The table lists 8 crystals of space group I4/mcm that contain tellurium with their maximum zone-centre phonon frequency without LO shift, minimum optical phonon frequency and lattice parameter c. All values were calculated with PET-MAD-S 1.6 in UPET.

```
crystal,"max. phonon at Γ, no LO shift (cm⁻¹)",min. optical phonon at Γ (cm⁻¹),c (Å)
RbInTe2,185.0,45.98,7.4638
NaInTe2,188.6,48.14,7.2594
GaHgTe2,221.7,-27.56,6.7669
LiInTe2,191.6,-110.96,7.1554
KInTe2,185.5,49.69,7.3884
ZnPbTe2,189.7,-55.18,7.1088
LiGaTe2,234.9,-93.37,6.7598
GaInTe2,229.2,-31.50,6.7855
```

The highest minimum optical phonon frequency belongs to KInTe2, with 49.69 cm⁻¹. The lowest minimum optical phonon frequency belongs to LiInTe2, with -110.96 cm⁻¹. On the whole, a crystal with a higher minimum optical phonon frequency has a lower maximum zone-centre phonon frequency without LO shift. This is a tendency, not a law. GaHgTe2 and ZnPbTe2 break the pattern. With -27.56 cm⁻¹ against -55.18 cm⁻¹, GaHgTe2 has the higher minimum optical phonon frequency. Its maximum zone-centre phonon frequency without LO shift of 221.7 cm⁻¹ is higher than the 189.7 cm⁻¹ of ZnPbTe2. Here one element is replaced down its group: LiInTe2 -110.96 cm⁻¹, NaInTe2 48.14 cm⁻¹, KInTe2 49.69 cm⁻¹, RbInTe2 45.98 cm⁻¹. The minimum optical phonon frequency shows no steady rise or fall. The mean minimum optical phonon frequency is 0.27 cm⁻¹ for the 5 crystals that contain indium, and -58.70 cm⁻¹ for the rest. Look for negative frequencies first. Each one is an imaginary frequency, and even one is enough to show that the structure is unstable in this form.